# Work function and density of states near the Fermi level for films with (111) faces

We calculated the work function and density of states near the Fermi level of 15 films with (111) faces. The method was PBEsol, and the program was VASP. The results are in the table.

```
crystal         crystal structure                     film  work function (eV)  DOS within 0.2 eV of the Fermi level (states/eV per atom)
Cu(111)                       fcc                   12.4 Å               4.991                                                      0.312
Rb2SbCl6(111)               Fm-3m                   11.7 Å               5.198                                                      0.359
Al3Rh(111)             Cu3Au type                    4.4 Å               4.743                                                      0.362
RbKSbCl6(111)                   –   12 Å, K at the surface               5.407                                                      0.373
In2Pt(111)                      –  15 Å, In at the surface               4.151                                                      0.395
LiZn(111)                       –  14 Å, Zn at the surface               4.064                                                      0.402
W(111)                        bcc                   22.8 Å               4.273                                                      0.442
TiPd3(111)             Cu3Au type                    6.7 Å               5.019                                                      0.482
Nb5Cd9Pb6(111)                  –  12 Å, Pb at the surface               3.966                                                      0.625
NbCd3(111)             Cu3Au type                   12.2 Å               4.168                                                      1.052
Cu2Rh3(111)                     –  11 Å, Cu at the surface               4.822                                                      1.129
TiW3(111)                       –   7 Å, Ti at the surface               3.413                                                      1.149
Ta(111)                         –  13 Å, Ta at the surface               3.861                                                      1.294
Sc3Al(111)                      –  10 Å, Sc at the surface               3.787                                                      1.544
Sc3In(111)             Cu3Au type                   10.3 Å               3.810                                                      1.789
```

Sc3In(111) had the highest density of states near the Fermi level in the table, 1.789 states/eV per atom. Cu(111) had the lowest, 0.312 states/eV per atom. We saw a tendency in the table. Where the work function was larger, the density of states near the Fermi level was mostly lower. Compare Cu2Rh3(111) with LiZn(111). The work function of Cu2Rh3(111) was 4.822 eV, that of LiZn(111) was 4.064 eV. The density of states near the Fermi level came to 1.129 states/eV per atom and 0.402 states/eV per atom. So the density of states near the Fermi level of Cu2Rh3(111) was higher, against the tendency. The same happened with RbKSbCl6(111) and Cu(111). RbKSbCl6(111) had a larger work function (5.407 eV for RbKSbCl6(111), 4.991 eV for Cu(111)). But its density of states near the Fermi level was higher, at 0.373 states/eV per atom compared with 0.312 states/eV per atom. By work function, Al3Rh(111) and Cu2Rh3(111) were almost twins, with 4.743 eV and 4.822 eV. By density of states near the Fermi level they were not, with 0.362 states/eV per atom and 1.129 states/eV per atom.